# Calculated mean nearest-neighbour distance and surface energy for films with (010) faces that contain nickel

Calculations with EAM in LAMMPS 22 Jul 2025 supplied the mean nearest-neighbour distance and surface energy for the 12 films with (010) faces that contain nickel listed here.

| crystal | crystal structure | film | mean nearest-neighbour distance (Å) | surface energy (J/m²) |
|---|---|---|---|---|
| CoNiCu(010) | Imm2 | 3.5 Å | 2.489 | 1.86 |
| NiCu3(010) | C2/m | 7.5 Å | 2.496 | 2.44 |
| Fe4Ni(010) | Fmmm | 7.8 Å | 2.441 | 1.61 |
| Fe3CoNiPd(010) | Amm2 | 3.6 Å | 2.489 | 1.74 |
| NiCu4Ag(010) | Cm | 5.5 Å | 2.533 | 1.45 |
| FeNiPd(010) | Imm2 | 5.3 Å | 2.539 | 1.70 |
| NiCu2Pt(010) | Cm | 6.6 Å | 2.508 | 2.36 |
| CoNi3Pd2(010) | Amm2 | 5.6 Å | 2.500 | 1.71 |
| Al3Ni(010) | Pnma | 11.1 Å | 2.438 | 1.44 |
| ZrNi(010) | Cmcm | 10.0 Å | 2.626 | 2.03 |
| Fe3Ni2(010) | Fmmm | 5.6 Å | 2.425 | 1.62 |
| Al2NiAg(010) | C2/m | 5.7 Å | 2.613 | 1.27 |

Of all the entries, ZrNi(010) shows the largest mean nearest-neighbour distance and Fe3Ni2(010) the smallest: 2.626 Å against 2.425 Å. No consistent connection between surface energy and mean nearest-neighbour distance can be read from these values.